Each row of the table corresponds to one of 11 single layers and gives its effective electron mass and band gap. The values were calculated with optB88-vdW using CP2K.

```
crystal,electron mass (mₑ),band gap (eV)
AlCl3,1.684,5.512
PbBr2,0.367,2.979
CdH2O2,0.405,2.537
SnO2,0.334,2.347
ZrNCl,0.571,1.915
WSe2,0.350,1.519
WMoO4,0.431,1.087
Bi5SbSe9,0.119,0.840
Sc2Te2Se,0.557,0.776
ZrIN,0.610,0.757
GeSb2Te2S2,0.146,0.355
```

The effective electron masses do not follow the band gaps in any clear way across this set. Among the crystals listed, the largest effective electron mass belongs to AlCl3 (1.684 mₑ) and the smallest effective electron mass to Bi5SbSe9 (0.119 mₑ).